Table of elastic constant C12 and maximum zone-centre phonon frequency without LO shift: crystals that contain barium

The table gives elastic constant C12 and maximum zone-centre phonon frequency without LO shift for 12 crystals that contain barium, calculated with WC in SIESTA. Mean atomic mass needs no calculation and is derived from the formula.

| crystal | structure | C12 (GPa) | max. phonon at Γ, no LO shift (cm⁻¹) | mean atomic mass (u) |
|---|---|---|---|---|
| BaAu2Se2 | I4/mmm | 45.3 | 157.92 | 138 |
| BaIn3 | Cu3Au type | 22.2 | 120.73 | 120 |
| BaTiTe3 | P6_3/mmc | 43.4 | 267.82 | 114 |
| BaAu2O2 | I4_1/amd | 33.4 | 546.77 | 113 |
| BaCa2PbSe | P4/mmm | 13.9 | 295.07 | 101 |
| BaCa2PbS | P4/mmm | 18.4 | 329.20 | 91 |
| BaSrHf2O6 | Fm-3m | 80.5 | 849.11 | 68 |
| Ba2ZrPbO6 | P4/mmm | 100.2 | 734.48 | 67 |
| Ba2TiPbO6 | Fm-3m | 83.5 | 739.97 | 63 |
| BaLi2Se2 | I4/mmm | 11.7 | 416.90 | 62 |
| BaPbH6 | R-3m | 17.4 | 1369.46 | 44 |
| BaLi2O2 | I4_1/amd | 23.6 | 740.32 | 37 |

Knowing the maximum zone-centre phonon frequency without LO shift of a crystal here says little about its elastic constant C12. Of all entries, Ba2ZrPbO6 has the highest elastic constant C12 (100.2 GPa) and BaLi2Se2 the lowest (11.7 GPa).